Results for crystals of two elements: band gaps

The table below lists the band gaps of 10 crystals of two elements, calculated with PBE0+D3(BJ)-ATM in the unnamed plane-wave code. The structures were taken from an earlier relaxation with PBEsol. The mean atomic mass in the table is not a calculated result but follows directly from the chemical formula.

| crystal | band gap (eV) | mean atomic mass (u) |
|---|---|---|
| HfO2 (I4_1/amd) | 6.91 | 70 |
| Ta2O5 (Cmmm) | 4.40 | 63 |
| SnO2 (I4_1/amd) | 3.97 | 50 |
| ZrO2 (I4_1/amd) | 6.33 | 41 |
| Nb2O5 (P2/m) | 3.62 | 38 |
| TiO2 (I4_1/amd) | 4.39 | 27 |
| SiC (R3m) | 3.63 | 20 |
| SiC (zinc blende) | 2.95 | 20 |
| SiC (wurtzite) | 3.89 | 20 |
| SiC (P6_3mc) | 3.90 | 20 |

Among these crystals, HfO2 has the largest band gap, at 6.91 eV, and SiC (zinc blende) the smallest, at 2.95 eV. For most pairs of crystals, the one with the higher mean atomic mass also has the larger band gap. The comparison of Nb2O5 with SiC (P6_3mc) departs from the trend: the mean atomic mass is 38 u for Nb2O5 and 20 u for SiC (P6_3mc), but the band gap is 3.62 eV and 3.90 eV, so Nb2O5 has the smaller value.